## The mean nearest-neighbour distance and surface energy of films that contain ruthenium

The table below listed the mean nearest-neighbour distance and surface energy of 18 films that contain ruthenium, all calculated with PET-OMat-S in UPET 0.3.1.

| crystal | crystal structure | film | mean nearest-neighbour distance (Å) | surface energy (J/m²) |
|---|---|---|---|---|
| PdRuGe2(100) | P2_1 | 4.9 Å | 2.51 | 0.92 |
| Y5Ru2(001) | C2/c | 10.7 Å | 2.73 | 1.16 |
| TiRuTe(110) | half-Heusler | 6.4 Å | 2.57 | 1.23 |
| Al6NiRu(11-20) | P-6m2 | 6.3 Å | 2.47 | 1.25 |
| CoNiRuSi6(100) | Imm2 | 7.6 Å | 2.33 | 1.41 |
| Ni2RuSi6(001) | Immm | 11.7 Å | 2.35 | 1.45 |
| RuO2(001) | Pa-3 | 9.6 Å | 1.94 | 1.45 |
| Ni2Ru2SiGe(11-20) | P3m1 | 8.2 Å | 2.44 | 1.55 |
| Sc3RuC4(100) | Immm | 8.2 Å | 1.86 | 1.56 |
| TaAlNiRu(110) | P4mm | 6.3 Å | 2.54 | 1.91 |
| Al5Co4Ru(110) | P4/mmm | 8.1 Å | 2.45 | 2.08 |
| ZrRuP(010) | Pnma | 7.7 Å | 2.48 | 2.16 |
| Co5Ru(001) | P2/m | 12.4 Å | 2.49 | 2.18 |
| CoRuSi2(100) | P2_1 | 4.6 Å | 2.32 | 2.41 |
| RhRu2(001) | Cmcm | 6.4 Å | 2.59 | 2.50 |
| Rh2Ru5(100) | C2/m | 8.8 Å | 2.58 | 2.60 |
| RuMo(100) | C2 | 3.5 Å | 2.39 | 2.61 |
| CoNiRu(100) | P2_1/m | 8.7 Å | 2.47 | 2.63 |

Sorting the crystals by surface energy left their mean nearest-neighbour distance values in no recognisable order.